Crystals of space group P2_1/c: effective electron mass and band gap

Calculations with PBE+D3(BJ), run in VASP 6.6.1, supply the effective electron mass and band gap of the 9 crystals of space group P2_1/c in the table. The mean atomic mass does not come from the calculations but follows directly from the formula.

| crystal | mean atomic mass (u) | electron mass (mₑ) | band gap (eV) |
|---|---|---|---|
| LiAuI4 | 119 | 0.61 | 0.501 |
| CuTe2I | 111 | 0.50 | 0.702 |
| AuTeI | 150 | 0.70 | 0.806 |
| SbTeI | 125 | 0.18 | 0.844 |
| K2GeBr6 | 70 | 0.51 | 0.912 |
| InTeI | 123 | 1.07 | 0.930 |
| AsPS3 | 40 | 0.89 | 1.625 |
| NaBH4O4 | 10 | 0.55 | 5.135 |
| AlH3O3 | 11 | 0.43 | 5.608 |

- At the top of the range in band gap stands AlH3O3 with 5.608 eV. At the bottom stands LiAuI4 with 0.501 eV.
- On the whole, the mean atomic mass falls as the band gap rises: where the band gap is larger, the mean atomic mass is mostly lower.
- Compare AuTeI with LiAuI4: the band gap of AuTeI, 0.806 eV, exceeds that of LiAuI4, 0.501 eV, yet the mean atomic mass of AuTeI, 150 u, is higher than the 119 u of LiAuI4.
- A mean band gap of 0.757 eV characterizes the 5 crystals that contain iodine, while the remaining crystals average 3.320 eV.